The table lists the substitution energy, distance to the site's neighbours and change in volume per atom of 10 phosphorus-doped crystals that contain nitrogen, calculated with PET-MAD-S 1.6 in UPET.

```
crystal   crystal structure                     defect  substitution energy (eV)  mean distance to neighbours (Å)  change in volume (%)
HfTiCN                  R3m  P-doped, cell of 28 atoms                      1.34                           2.3917                 3.309
ZrHfTiN3               P3m1  P-doped, cell of 24 atoms                      2.92                           2.3868                 4.724
NbN                 WC type  P-doped, cell of 36 atoms                      2.87                           2.3536                 2.552
Ga4As3N               P-43m  P-doped, cell of 32 atoms                     -0.25                           2.3610                -0.780
TaNbCN                 P3m1  P-doped, cell of 36 atoms                      0.30                           2.3792                 2.156
Hf3CN2                P-3m1  P-doped, cell of 24 atoms                      1.59                           2.4280                 3.667
Zr2HfCN2              P-3m1  P-doped, cell of 24 atoms                      1.17                           2.4444                 3.377
V2CN                 P4/mmm  P-doped, cell of 32 atoms                      1.40                           2.2822                 3.697
Zr3HfCN3               P3m1  P-doped, cell of 32 atoms                      0.92                           2.4431                 2.665
HfTiNbN3               Imm2  P-doped, cell of 30 atoms                      3.07                           2.3922                 3.664
```

In this set, the change in volume per atom does not follow the distance to the site's neighbours in any clear way. The defects are neutral. For their energies, atoms are taken from or given to the pure elements.